Values of Fermi velocity, lattice parameter a and density of states near the Fermi level were computed with r2SCAN in GPAW 26.7.0 for 12 crystals with the bcc structure. They are listed below.

\begin{tabular}{lrrr}
\hline
crystal & mean Fermi velocity (×10⁵ m/s) & a (Å) & DOS within 0.2 eV of the Fermi level (states/eV per atom) \\
\hline
Mn & 2.4 & 2.7958 & 1.86 \\
Co & 5.0 & 2.8051 & 0.95 \\
Cr & 5.6 & 2.8337 & 0.60 \\
Al & 16.9 & 3.1879 & 0.38 \\
As & 15.2 & 3.3436 & 0.51 \\
Li & 9.3 & 3.4845 & 0.44 \\
Mg & 11.3 & 3.5588 & 0.40 \\
Sn & 15.5 & 3.7655 & 0.55 \\
Pb & 13.8 & 3.9512 & 0.56 \\
Bi & 14.0 & 3.9687 & 0.64 \\
La & 3.0 & 4.2551 & 2.74 \\
Ba & 4.0 & 5.0766 & 1.23 \\
\hline
\end{tabular}

No clear relation between the lattice parameter a and the density of states near the Fermi level can be seen in this table.